Values of volume per atom, band gap and maximum zone-centre phonon frequency without LO shift for 11 crystals that contain oxygen follow. They were calculated with PBE in the unnamed code.

| crystal | volume per atom (Å³) | band gap (eV) | max. phonon at Γ, no LO shift (cm⁻¹) |
|---|---|---|---|
| Ni3HgO4 (Pm-3n) | 10.62 | 0.000 | 488.97 |
| RbTe2O6 (Fd-3m) | 16.22 | 0.000 | 541.23 |
| Ta3NbO8 (P4/mmm) | 10.47 | 0.000 | 565.50 |
| CoAgO2 (P6_3/mmc) | 11.25 | 0.317 | 613.49 |
| Ba2HfNbO6 (P4/mmm) | 14.45 | 0.000 | 647.25 |
| ScGa3O6 (Cm) | 11.08 | 2.570 | 707.55 |
| CaLaAl2O6 (Fm-3m) | 10.85 | 0.000 | 754.96 |
| ZrTi3O8 (P2/m) | 11.24 | 1.966 | 767.62 |
| SrZnSn2O6 (P4/mmm) | 13.43 | 0.350 | 803.50 |
| LaYAl2O6 (P-3m1) | 12.88 | 3.417 | 855.73 |
| W3MoO12 (P4) | 14.21 | 0.460 | 1031.35 |

Although CaLaAl2O6 and ZrTi3O8 have almost equal maximum zone-centre phonon frequency without LO shift (754.96 cm⁻¹, 767.62 cm⁻¹), the band gap is 0.000 eV for CaLaAl2O6 and 1.966 eV for ZrTi3O8. Crystals with a higher maximum zone-centre phonon frequency without LO shift mostly have a larger band gap. The trend does not hold for CaLaAl2O6 and CoAgO2. CaLaAl2O6 has the higher maximum zone-centre phonon frequency without LO shift, 754.96 cm⁻¹ against 613.49 cm⁻¹, but its band gap is smaller, 0.000 eV against 0.317 eV. The tendency fails for SrZnSn2O6 and ScGa3O6 too: although the maximum zone-centre phonon frequency without LO shift of SrZnSn2O6 (803.50 cm⁻¹) is higher than that of ScGa3O6 (707.55 cm⁻¹), its band gap (0.350 eV) is smaller than that of ScGa3O6 (2.570 eV).